For 14 crystals of space group Pm-3, lattice parameter a, elastic constant C44 and longitudinal speed of sound were calculated with MACE-MPA-0 using MACE. The results are tabulated below.

```
crystal,a (Å),C44 (GPa),longitudinal speed of sound (km/s)
Ta6RhIr,5.14,77.1,5.012
Ta6SiGe,5.08,90.8,5.020
RhIrW6,4.96,84.5,5.063
AlGaW6,4.99,110.0,5.428
V6NiCu,4.68,49.7,5.495
Nb6CoCu,5.09,49.1,5.580
Cr6CdGe,4.69,63.6,5.838
CuPtMo6,4.98,60.2,6.016
CoCuMo6,4.92,70.4,6.286
Mo6SiAs,4.95,60.1,6.323
V6NiSi,4.66,71.8,6.401
V6RuGe,4.73,81.2,6.402
AlGaMo6,4.97,86.5,6.737
Cr6AlGa,4.61,97.9,6.944
```

No clear link between the elastic constant C44 and the lattice parameter a appears here. AlGaW6 has the highest elastic constant C44 in the table, 110.0 GPa. The lowest elastic constant C44, 49.1 GPa, belongs to Nb6CoCu. The 3 crystals that contain gallium have a mean elastic constant C44 of 98.1 GPa, the others one of 69.0 GPa.